**Point defects in crystals that contain tin, calculated maximum shift of a host atom, maximum atomic spin moment, maximum gap near the Fermi level and outward shift of the neighbours**

This section collects maximum shift of a host atom, maximum atomic spin moment, maximum gap near the Fermi level and outward shift of the neighbours for 6 point defects in crystals that contain tin. All values are my own PBEsol results from Quantum ESPRESSO 7.5.

| crystal | crystal structure | defect | max. shift of a host atom (Å) | max. spin moment of an atom (μB) | max. gap near the Fermi level (eV) | mean outward shift of neighbours (Å) |
|---|---|---|---|---|---|---|
| MnSnO4 | P2/m | O vacancy (3-fold site), cell of 23 atoms | 0.140 | 2.469 | 0.21 | −0.1 |
| GeSn3O8 | Immm | Sn vacancy (site 1 of 2), cell of 23 atoms | 0.087 | 0.534 | 1.00 | 0.0 |
| SnO2 | rutile | Sn vacancy, cell of 23 atoms | 0.097 | 0.611 | 1.13 | 0.1 |
| GeSnO4 | Pnc2 | Ge vacancy, cell of 23 atoms | 0.305 | 0.473 | 1.52 | 0.1 |
| ZnCdSn2O6 | R3 | Zn vacancy, cell of 39 atoms | 0.151 | 0.144 | 1.45 | 0.1 |
| BaSnO3 | cubic perovskite | Sn vacancy, cell of 34 atoms | 0.193 | 0.379 | 2.02 | 0.1 |

- As a rule, a larger maximum atomic spin moment goes with a smaller maximum gap near the Fermi level here, with some exceptions.
- The Sn vacancy in SnO2 and the Sn vacancy in GeSn3O8 go against this: the Sn vacancy in SnO2 has the larger maximum atomic spin moment of the two (0.611 μB against 0.534 μB), yet its maximum gap near the Fermi level is larger (1.13 eV against 1.00 eV).
- The maximum atomic spin moment is largest for the O vacancy in MnSnO4 and smallest for the Zn vacancy in ZnCdSn2O6.